The band gaps given here for 10 crystals that contain nitrogen are computed values. They come from r2SCAN+D3(BJ) calculations carried out with GPAW. The geometries used here come from an earlier relaxation with PBEsol. Unlike the other columns, the mean atomic mass is not computed. It is fixed by the composition.

<table>
<tr><th>crystal</th><th>structure</th><th>band gap (eV)</th><th>mean atomic mass (u)</th></tr>
<tr><td>AlBN2</td><td>Pmc2_1</td><td>4.67</td><td>16.45</td></tr>
<tr><td>Si3N4</td><td>Fd-3m</td><td>4.04</td><td>20.04</td></tr>
<tr><td>Ge2N2O</td><td>Cmc2_1</td><td>3.37</td><td>37.85</td></tr>
<tr><td>InAlN2</td><td>Pmc2_1</td><td>1.80</td><td>42.45</td></tr>
<tr><td>Ga6PN5</td><td>Cm</td><td>0.16</td><td>43.28</td></tr>
<tr><td>Ge2SnN4</td><td>R3m</td><td>1.38</td><td>45.71</td></tr>
<tr><td>AlSbPN</td><td>P3m1</td><td>0.00</td><td>48.43</td></tr>
<tr><td>Ga2In3N5</td><td>Cm</td><td>0.51</td><td>55.39</td></tr>
<tr><td>Ga2AsN</td><td>Pmc2_1</td><td>0.00</td><td>57.09</td></tr>
<tr><td>CdAgN</td><td>P-6m2</td><td>0.00</td><td>78.10</td></tr>
</table>

There is an inverse tendency between mean atomic mass and band gap. Crystals with a higher mean atomic mass mostly show a smaller band gap. The trend does not hold for Ge2SnN4 and Ga6PN5. Ge2SnN4 has a higher mean atomic mass than Ga6PN5 (45.71 u and 43.28 u). Its band gap of 1.38 eV is still larger than the 0.16 eV of Ga6PN5. Splitting the table helps here. The 3 crystals that contain gallium average 0.22 eV in band gap, and the rest average 2.18 eV.